**Computed band gap and electron affinity for films with (10-10) faces**

The following table holds 12 films with (10-10) faces together with their band gap and electron affinity, all calculated by me with HSE06@PBE in GPAW 26.7.0. The structures used here had already been relaxed with r2SCAN.

```
crystal          crystal structure    film  band gap (eV)  electron affinity (eV)
KAlMo2O8(10-10)              P-3m1   4.9 Å           2.01                   5.470
CdS(10-10)               NiAs type   9.9 Å           1.35                   4.915
CdSe(10-10)               wurtzite   7.5 Å           2.10                   4.158
BP(10-10)                 wurtzite  16.5 Å           1.20                   4.087
CdPbSe2(10-10)              P6_3mc  11.0 Å           1.96                   3.757
Ga6SbAs5(10-10)               P31m  12.1 Å           1.58                   3.641
CdPbSeS(10-10)              P6_3mc   7.1 Å           2.30                   3.489
ZnTe(10-10)                 P6_3mc   7.4 Å           2.25                   3.428
AlGa5N6(10-10)                P31m  14.3 Å           3.35                   3.405
ZnS(10-10)                wurtzite  13.1 Å           3.42                   3.367
KAgBr2(10-10)                P-3m1  11.0 Å           3.42                   2.994
LaYO3(10-10)                   R32   5.2 Å           3.70                   1.513
```

The band gap ranges from 1.20 eV for BP(10-10) up to 3.70 eV for LaYO3(10-10). In most cases, the crystal with the larger band gap has the smaller electron affinity. One counterexample is KAlMo2O8(10-10) compared with BP(10-10). Its band gap is larger (2.01 eV versus 1.20 eV), while its electron affinity is larger (5.470 eV versus 4.087 eV).